# A data brief on crystals that contain arsenic: net spin moment per atom, density and mean nearest-neighbour distance

Listed here are 7 crystals that contain arsenic together with their net spin moment per atom, density and mean nearest-neighbour distance. The values come from PBE calculations run in VASP.

| crystal | net moment per atom (μB) | density (g/cm³) | mean nearest-neighbour distance (Å) |
|---|---|---|---|
| MnCoAs (P-62m) | 1.050 | 8.12 | 2.386 |
| Mn2SbAsO6 (R3m) | 0.800 | 5.07 | 1.926 |
| Mn2Cu2SbAs (P4mm) | 0.696 | 7.87 | 2.565 |
| Mn3AsC (Pm-3m) | 0.586 | 7.57 | 2.061 |
| FeNi2AsO6 (R3) | 0.500 | 5.86 | 1.921 |
| V2AsPO8 (Amm2) | 0.333 | 4.02 | 1.685 |
| TiAl2GaSb2As2 (Pmm2) | 0.125 | 4.32 | 2.589 |

Of all entries, TiAl2GaSb2As2 shows the smallest net spin moment per atom, 0.125 μB, while MnCoAs shows the largest, 1.050 μB. As a rule, the density is higher where the net spin moment per atom is larger, though the trend is not strict.

The trend does not hold for Mn2SbAsO6 and Mn3AsC. Although Mn2SbAsO6 has a larger net spin moment per atom (0.800 μB versus 0.586 μB), its density is lower, at 5.07 g/cm³ compared with 7.57 g/cm³. Of the crystals listed, 4 contain manganese. Their mean net spin moment per atom is 0.783 μB, compared with 0.319 μB for the others.